## Calculated minimum direct gap, electron affinity and ionisation energy of sheets that contain titanium

The minimum direct gap, electron affinity and ionisation energy of 7 sheets that contain titanium are listed below. They were computed with VASP, using r2SCAN+rVV10. The crystal structures had been relaxed with PBE+D3(BJ) before these calculations.

\begin{tabular}{lrrrr}
\hline
crystal & form & minimum direct gap (eV) & electron affinity (eV) & ionisation energy (eV) \\
\hline
HfTiSe2S2 & single layer & 0.2 & 5.50 & 5.7 \\
TiSnSe4 & single layer & 0.5 & 5.40 & 5.8 \\
TiSn3Se8 & 2 layers & 0.4 & 5.91 & 6.3 \\
TiSeS & single layer & 1.2 & 5.73 & 6.5 \\
TiBrN & 2 layers & 0.9 & 5.68 & 6.6 \\
TiSnS4 & 3 layers & 0.9 & 6.49 & 6.7 \\
TiSn2S6 & 2 layers & 1.2 & 5.92 & 6.7 \\
\hline
\end{tabular}

In most cases, a larger electron affinity goes with a higher ionisation energy. Compare TiSn3Se8 with TiBrN. The electron affinity is larger for TiSn3Se8 (5.91 eV) than for TiBrN (5.68 eV). Still, the ionisation energy of TiSn3Se8 is lower, at 6.3 eV against 6.6 eV. Among the crystals, 4 contain selenium. Their mean ionisation energy is 6.1 eV, against 6.7 eV for the rest.